# Calculated elastic constant C44, band gap, elastic constant C12 and volume per atom for crystals of space group Fm-3m

For 6 crystals of space group Fm-3m we calculated the elastic constant C44, band gap, elastic constant C12 and volume per atom with PW91, using SIESTA, and the results are collected in the table below.

```
crystal,C44 (GPa),band gap (eV),C12 (GPa),volume per atom (Å³)
SrTi2PbO6,112.39,1.869,116,12.3
Li3P,61.45,1.474,33,13.5
Li3As,50.66,1.201,27,14.6
Cs2AuPtH6,18.42,0.000,35,16.5
Cs2NaInF6,21.75,5.167,25,18.4
Li3Bi,42.03,0.404,23,19.3
```

The volume per atom and the elastic constant C12 broadly move in opposite directions: a larger volume per atom usually comes with a lower elastic constant C12. Cs2AuPtH6 and Li3P run against this tendency. Although the volume per atom of Cs2AuPtH6 is larger, 16.5 Å³ as against 13.5 Å³, its elastic constant C12 (35 GPa) is higher than that of Li3P (33 GPa). Across the table, the volume per atom ranges from 12.3 Å³ for SrTi2PbO6 to 19.3 Å³ for Li3Bi.

These calculations do not establish that all the crystals can be made, and some of them exist only on paper.